Crystals that contain selenium, minimum direct gaps

Calculated minimum direct gaps of 6 crystals that contain selenium are given below. Method: PBE+D3. Program: SIESTA. The calculations use structures relaxed earlier with LDA. Mean atomic mass: from the formula, not from the calculations.

| crystal | structure | minimum direct gap (eV) | mean atomic mass (u) |
|---|---|---|---|
| Mg8SeS7 | P3m1 | 3.0 | 31.1 |
| Zn8SeS7 | P3m1 | 2.2 | 51.7 |
| Zn5Se2S3 | R3m | 2.0 | 58.1 |
| Cd8SeS7 | P3m1 | 1.1 | 75.2 |
| Ba2InSbSe5 | Cmc2_1 | 1.3 | 100.7 |
| Zn3Hg2Te4Se | Imm2 | 0.5 | 118.7 |

- The largest minimum direct gap belongs to Mg8SeS7, at 3.0 eV. The smallest belongs to Zn3Hg2Te4Se, at 0.5 eV.
- As a tendency, minimum direct gap is smaller in crystals whose mean atomic mass is higher.
- Against the tendency: mean atomic mass 100.7 u for Ba2InSbSe5 and 75.2 u for Cd8SeS7, minimum direct gap 1.3 eV and 1.1 eV. The minimum direct gap of Ba2InSbSe5 is thus larger despite its higher mean atomic mass.